# Table of elastic constant C12, Young's modulus and mean nearest-neighbour distance for crystals of space group P3m1

The table lists the elastic constant C12, Young's modulus and mean nearest-neighbour distance of 20 crystals of space group P3m1, as calculated with r2SCAN in the unnamed code.

```
crystal      C12 (GPa)  Young's modulus (GPa)  mean nearest-neighbour distance (Å)
InAlSb2          33.70                     68                                 2.73
Al2GaBiAs2       37.06                     89                                 2.50
BeCdHgSe3        39.00                     47                                 2.44
GaBSb2           39.51                    114                                 2.41
AlGa2In3As6      42.80                     88                                 2.52
MgCd5Se3S3       44.06                     45                                 2.56
Ga2AsP           45.06                    129                                 2.39
Y3Sc2InAs6       46.20                    120                                 2.82
AlInAsP          48.70                     96                                 2.48
Zr3HfAl2C2       64.74                    246                                 2.47
AgPdSnSb         76.80                     63                                 2.75
ZrMoN           102.00                    290                                 2.17
MgHfN2          130.90                    200                                 2.08
ZrNbN           133.12                    275                                 2.22
Al2GaN3         136.69                    313                                 1.90
Hf2NbC2N        138.85                    462                                 2.25
AlCuIr2         150.05                    308                                 2.59
AgRh2Ru         156.44                    206                                 2.65
Cu2RhIr         173.78                    262                                 2.58
HfRuN           182.94                    166                                 2.15
```

Crystals with a higher elastic constant C12 mostly have a higher Young's modulus as well. Not all crystals follow this pattern. For HfRuN, the elastic constant C12 is 182.94 GPa and thus higher than the 102.00 GPa of ZrMoN, while the Young's modulus of HfRuN (166 GPa) is lower than that of ZrMoN (290 GPa).

At the top of the range in Young's modulus stands Hf2NbC2N with 462 GPa. At the bottom stands MgCd5Se3S3 with 45 GPa. A mean Young's modulus of 284 GPa is found for the 6 crystals that contain nitrogen. For the others, the mean is 134 GPa.